The table holds calculated net spin moment per atom and density for 12 crystals that contain iron. The method was PBEsol, and the program was VASP. The mean atomic mass is not a calculated result. It follows from the formula.

| crystal | net moment per atom (μB) | density (g/cm³) | mean atomic mass (u) |
|---|---|---|---|
| TaFe2B4 (Immm) | 0.261 | 9.512 | 48.0 |
| Na2FeO4 (Cmcm) | 0.286 | 2.896 | 23.7 |
| CdFeC2O6 (R-3) | 0.400 | 4.618 | 28.8 |
| LuFe2B2C (I4/mmm) | 0.514 | 8.475 | 53.4 |
| BiFeO3 (cubic perovskite) | 0.538 | 9.467 | 62.6 |
| NbFeO4 (Cmcm) | 0.796 | 4.604 | 35.5 |
| TiFeO3 (Pnma) | 0.800 | 5.135 | 30.3 |
| TaMnFe4 (P6_3mc) | 1.292 | 10.728 | 76.5 |
| MnFeCo2Ni4 (P-4m2) | 1.337 | 9.041 | 57.9 |
| Fe4NiCu2Pt (Amm2) | 1.446 | 10.659 | 75.5 |
| Mn2Fe3Ni (P4/mmm) | 1.498 | 8.655 | 56.0 |
| Fe3Co3Pd (R3) | 1.853 | 9.315 | 64.4 |

The density ranges from 2.896 g/cm³ for Na2FeO4 to 10.728 g/cm³ for TaMnFe4. There is a trend. A higher mean atomic mass tends to go with a higher density.

Compare MnFeCo2Ni4 and TaFe2B4. The mean atomic mass is higher for MnFeCo2Ni4, 57.9 u against 48.0 u. Still, the density of MnFeCo2Ni4 is lower, 9.041 g/cm³ against 9.512 g/cm³. The volume per atom of MnFeCo2Ni4 is 10.64 Å³, and that of TaFe2B4 is 8.38 Å³. Density is mean atomic mass over volume per atom. The larger volume more than makes up for the heavier atoms, so MnFeCo2Ni4 is the less dense of the two. On average, the density is 5.344 g/cm³ for the crystals that contain oxygen, of which there are 5. It is 9.484 g/cm³ for the rest.